We calculate the density of states near the Fermi level and surface energy of 11 films with (001) faces that contain carbon with PBE, using CP2K, and collect the results below.

| crystal | crystal structure | film | DOS within 0.2 eV of the Fermi level (states/eV per atom) | surface energy (J/m²) |
|---|---|---|---|---|
| Zr2HfCN2(001) | Immm | 9.8 Å | 0.36 | 2.276 |
| HfC(001) | rock salt | 20.9 Å | 0.11 | 1.786 |
| TaNb2C3(001) | Immm | 19.0 Å | 0.42 | 2.997 |
| Zr3CN2(001) | I4/mmm | 20.8 Å | 0.26 | 1.176 |
| Ta4C5(001) | I4/m | 6.6 Å | 0.29 | 1.555 |
| Ta2VC3(001) | Immm | 18.6 Å | 0.53 | 3.566 |
| TaC(001) | rock salt | 11.2 Å | 0.33 | 1.652 |
| LaC2(001) | I4/mmm | 6.6 Å | 0.30 | 0.816 |
| Ti3CN2(001) | Immm | 4.5 Å | 0.33 | 2.764 |
| Co2C(001) | Pnnm | 7.1 Å | 1.55 | 2.797 |
| TaNb2CN2(001) | Immm | 14.0 Å | 0.48 | 1.684 |

At 3.566 J/m², the surface energy of Ta2VC3(001) is the highest in the set. LaC2(001) has the lowest, 0.816 J/m². Crystals with a higher density of states near the Fermi level mostly have a higher surface energy as well. LaC2(001) and HfC(001) go the other way. LaC2(001) has the higher density of states near the Fermi level, 0.30 states/eV per atom against 0.11 states/eV per atom, and still its surface energy is lower, 0.816 J/m² against 1.786 J/m².